### Calculated minimum direct gaps for crystals of three elements

The table below gives the minimum direct gaps of 10 crystals of three elements, calculated with HSE06 in the unnamed code. The crystal structures had been relaxed with PBEsol before these calculations. Mean atomic masses are derived from the formulas and are not outputs of the calculations.

| crystal | mean atomic mass (u) | minimum direct gap (eV) |
|---|---|---|
| InTlTe2 (I4/mcm) | 143.60 | 0.895 |
| TaAlO4 (Pnc2) | 45.32 | 5.514 |
| KInTe2 (I4/mcm) | 102.28 | 1.975 |
| Pb2SeS (P3m1) | 131.36 | 1.629 |
| MgSiO3 (P2_1/c) | 20.08 | 6.620 |
| LaIn2N3 (P-3m1) | 68.43 | 1.840 |
| WSiO5 (Pm) | 41.70 | 4.058 |
| ZrSiO4 (P-4m2) | 30.55 | 3.947 |
| ZrSn2N4 (Pm) | 54.95 | 1.882 |
| TiWO5 (Pmc2_1) | 44.53 | 2.232 |

Among these crystals, MgSiO3 has the largest minimum direct gap (6.620 eV) and InTlTe2 the smallest (0.895 eV). In most cases, a crystal whose mean atomic mass is higher has a smaller minimum direct gap.

For TaAlO4 and ZrSiO4, the relation is reversed. The mean atomic mass of TaAlO4 is higher (45.32 u against 30.55 u), but its minimum direct gap is larger (5.514 eV against 3.947 eV). For TaAlO4 and TiWO5, the mean atomic mass is almost the same (45.32 u against 44.53 u), whereas the minimum direct gap differs clearly (5.514 eV against 2.232 eV). On average, the minimum direct gap is 4.474 eV for the 5 crystals that contain oxygen, and 1.644 eV for the rest.